Effective hole mass and minimum direct gap across crystals that contain indium

The table below covers 16 crystals that contain indium. The effective hole mass and minimum direct gap in it were calculated with rSCAN, using GPAW. One thing to keep in mind: the structures were relaxed beforehand with a different method, PBEsol.

| crystal | hole mass (mₑ) | minimum direct gap (eV) |
|---|---|---|
| AlInAs2 (P-4m2) | 0.166 | 1.184 |
| In8AsP7 (Cm) | 0.172 | 0.894 |
| GaIn3P4 (P-43m) | 0.196 | 1.290 |
| Ga3InP4 (P-4m2) | 0.233 | 1.820 |
| AlIn2N3 (P3m1) | 0.264 | 0.708 |
| Al3InP4 (P-4m2) | 0.339 | 1.893 |
| GaInTeS (Pmn2_1) | 0.364 | 1.357 |
| InAlN2 (R3m) | 0.421 | 1.243 |
| GaInS2 (Pmn2_1) | 0.466 | 2.143 |
| Al2GaInN4 (P-42m) | 0.528 | 2.446 |
| NaInSe2 (R-3m) | 0.609 | 1.739 |
| In2S3 (R-3c) | 0.706 | 1.316 |
| LiInO2 (I4_1/amd) | 0.968 | 3.207 |
| AlInO3 (P6_3/mmc) | 1.490 | 3.310 |
| Sc2GaInO6 (R3) | 1.498 | 4.077 |
| AlGaIn2O6 (P-6m2) | 1.892 | 2.748 |

Among these crystals, AlGaIn2O6 has the largest effective hole mass, 1.892 mₑ, while AlInAs2 has the smallest, 0.166 mₑ. So minimum direct gap and effective hole mass tend to rise together, and a larger minimum direct gap generally means a larger effective hole mass. Not every crystal fits, though. Ga3InP4 has a minimum direct gap of 1.820 eV against 1.243 eV for InAlN2, but its effective hole mass, at 0.233 mₑ, is smaller than the 0.421 mₑ of InAlN2. For the effective hole mass, the 4 crystals that contain oxygen give a mean of 1.462 mₑ, and all the others a mean of 0.372 mₑ.